The following 10 single layers are shown with electron affinity, ionisation energy and band gap. The calculations used revPBE and were run in Quantum ESPRESSO 7.5. The structures were not relaxed with the method used here. They were relaxed with PBEsol first.

```
crystal      electron affinity (eV)  ionisation energy (eV)  band gap (eV)
ZrHf2Ti2S10                    5.39                   6.038           0.65
Hf3SeS5                        4.92                   6.090           1.17
Hf3Se5S                        4.81                   5.501           0.69
HfSe2                          4.79                   5.382           0.59
Cr2BrClO2                      4.63                   5.297           0.67
CrBrO                          4.51                   5.095           0.58
ScCl3                          4.08                   8.083           4.00
GaCl3                          3.71                   7.836           4.13
LaCl3                          3.49                   8.204           4.72
LuCl3                          2.67                   8.229           5.56
```

The ionisation energy ranges from 5.095 eV for CrBrO to 8.229 eV for LuCl3. Crystals with a larger band gap mostly have a higher ionisation energy too. This does not hold for Hf3Se5S and ZrHf2Ti2S10. Hf3Se5S has the larger band gap of the two, 0.69 eV against 0.65 eV. Its ionisation energy of 5.501 eV is lower than the 6.038 eV of ZrHf2Ti2S10. Of these crystals, 5 contain chlorine. Their mean ionisation energy is 7.530 eV, against 5.621 eV for the others.